Calculated band gaps for crystals that contain lead

For 10 crystals that contain lead, the band gaps were calculated with HSE06, using VASP, and are collected in the following table. The crystal structures had been relaxed with r2SCAN+D3(BJ) before these calculations were made. Unlike the other columns, the mean atomic mass follows from the formula and not from the calculations.

| crystal | structure | band gap (eV) | mean atomic mass (u) |
|---|---|---|---|
| CuPbH12N2O6 | P-1 | 3.016 | 18.5 |
| SnPbS4 | P3m1 | 1.251 | 75.7 |
| TiPbBr6 | P312 | 2.353 | 91.8 |
| GePbBr6 | P312 | 1.943 | 94.9 |
| SiPbAs2 | R3m | 0.448 | 96.3 |
| ZrPbBr6 | P312 | 3.567 | 97.2 |
| SnPbBr6 | P312 | 2.347 | 100.7 |
| SrPbBr4 | P4/nmm | 3.516 | 102.4 |
| PbO | P4/nmm | 1.948 | 111.6 |
| SnPbAs2 | R3m | 0.795 | 118.9 |

No clear relation between the band gap and the mean atomic mass can be seen in this table. The largest band gap in the table is found for ZrPbBr6 (3.567 eV), and the smallest for SiPbAs2 (0.448 eV). A mean band gap of 2.745 eV is found for the 5 crystals that contain bromine, compared with 1.492 eV for the rest.